The following 10 films with (110) faces that contain antimony are shown with band gap and mean nearest-neighbour distance. The calculations used PBEsol and were run in Quantum ESPRESSO 7.5.

\begin{tabular}{lrrrr}
\hline
crystal & crystal structure & film & band gap (eV) & mean nearest-neighbour distance (Å) \\
\hline
Ba2AgSb(110) & Heusler & 5.8 Å & 0.0 & 3.354 \\
YSb(110) & rock salt & 13.0 Å & 0.0 & 3.015 \\
InSb(110) & zinc blende & 9.2 Å & 0.7 & 2.811 \\
ZnSnSb2(110) & I-42d & 4.4 Å & 0.5 & 2.653 \\
AlSb(110) & – & 9 Å, Sb at the surface & 0.7 & 2.651 \\
Al3Sb2P(110) & Cmc2\_1 & 12.5 Å & 1.2 & 2.445 \\
Ga5Sb2P3(110) & – & 10 Å, Sb at the surface & 0.0 & 2.371 \\
In2SbN(110) & – & 9 Å, N at the surface & 0.0 & 2.369 \\
Al2SbN(110) & – & 9 Å, N at the surface & 0.0 & 2.155 \\
B3SbP2(110) & – & 10 Å, Sb at the surface & 0.0 & 1.955 \\
\hline
\end{tabular}

The mean nearest-neighbour distance does not follow the band gap in any clear way. The mean nearest-neighbour distance is largest for Ba2AgSb(110) (3.354 Å) and smallest for B3SbP2(110) (1.955 Å).